The table lists band gap, volume per atom and reflectance at 589 nm for 10 crystals of three elements, calculated with HSE06 in VASP 6.6.1. The mean atomic mass column comes from the formula, not from the calculations.

| crystal | mean atomic mass (u) | band gap (eV) | volume per atom (Å³) | reflectance at 589 nm (%) |
|---|---|---|---|---|
| Ca2GeO4 (I4/mmm) | 31.0 | 5.1 | 11.67 | 9 |
| Mg4Se3O (Pm-3m) | 43.8 | 2.5 | 17.98 | 16 |
| VAgO3 (R-3) | 41.4 | 2.9 | 12.10 | 18 |
| Mg5CdO6 (P-6m2) | 27.5 | 3.3 | 11.96 | 7 |
| ZrGeO3 (cubic perovskite) | 42.4 | 2.5 | 13.74 | 20 |
| TiGeO3 (cubic perovskite) | 33.7 | 3.2 | 11.33 | 22 |
| CaTiO3 (cubic perovskite) | 27.2 | 3.4 | 11.37 | 14 |
| KTaO3 (cubic perovskite) | 53.6 | 3.5 | 12.69 | 13 |
| InAgSe2 (I-42d) | 95.2 | 1.0 | 28.25 | 22 |
| HfGeO3 (cubic perovskite) | 59.8 | 2.6 | 13.36 | 19 |

A higher reflectance at 589 nm generally goes with a smaller band gap here, though not in every case. TiGeO3 and Mg4Se3O go against this: TiGeO3 has the higher reflectance at 589 nm (22 % against 16 %) but the larger band gap (3.2 eV against 2.5 eV). A further exception is KTaO3 versus Mg5CdO6. Despite the higher reflectance at 589 nm of KTaO3, 13 % against 7 %, its band gap is larger, 3.5 eV against 3.3 eV. Down the group, reflectance at 589 nm falls at each step: TiGeO3 22 %, ZrGeO3 20 %, HfGeO3 19 %.